Exercise: maximum zone-centre phonon frequency without LO shift, mean nearest-neighbour distance and density for a set of crystals that contain zirconium

The table below lists the maximum zone-centre phonon frequency without LO shift, mean nearest-neighbour distance and density of 16 crystals that contain zirconium, all calculated with SevenNet-l3i5+D3(BJ) in SevenNet.

```
crystal       structure  max. phonon at Γ, no LO shift (cm⁻¹)  mean nearest-neighbour distance (Å)  density (g/cm³)
ZrHfPb2O6          P4mm                                772.26                               2.1430            8.895
ZrTiPb2O6        P4/mmm                                741.70                               2.1556            7.961
ZrHf3O8            C222                                796.99                               2.0607            7.378
ZrHfO4             Cmmm                                775.19                               2.0938            7.184
Zr3HfO8           I-42m                                685.59                               2.0761            7.053
ZrHfSe3S             Pm                                317.60                               2.6106            6.218
Zr2GeO6           P-3m1                                604.30                               2.1114            6.116
KLaZr2O6           Amm2                                743.97                               2.1911            5.236
ZrHfS4            P-3m1                                369.08                               2.5510            5.041
Na2La2Zr3O10     I4/mmm                                796.55                               2.1215            4.998
Zr3HfS8           P-4m2                                372.99                               2.5602            4.776
CaZrAl2O6           R32                                767.50                               1.9358            4.752
ZrHfI4Cl4            P2                                353.98                               2.5676            4.479
Li2ZrN2           P-3m1                                608.43                               2.1052            4.437
NaZr2AlO6          Pmm2                                757.89                               2.0015            4.092
ZrSi4GeN8            Pm                               1032.14                               1.7613            3.883
```

Crystals with a higher maximum zone-centre phonon frequency without LO shift tend, on the whole, to have a smaller mean nearest-neighbour distance. Compare ZrHfPb2O6 with Zr3HfO8: ZrHfPb2O6 has the higher maximum zone-centre phonon frequency without LO shift, 772.26 cm⁻¹ as against 685.59 cm⁻¹, and yet its mean nearest-neighbour distance (2.1430 Å) is larger than that of Zr3HfO8 (2.0761 Å). The maximum zone-centre phonon frequency without LO shift is highest for ZrSi4GeN8 (1032.14 cm⁻¹) and lowest for ZrHfSe3S (317.60 cm⁻¹). Splitting the table, the mean maximum zone-centre phonon frequency without LO shift is 353.22 cm⁻¹ for the 3 crystals that contain sulfur and 725.88 cm⁻¹ for the remaining ones.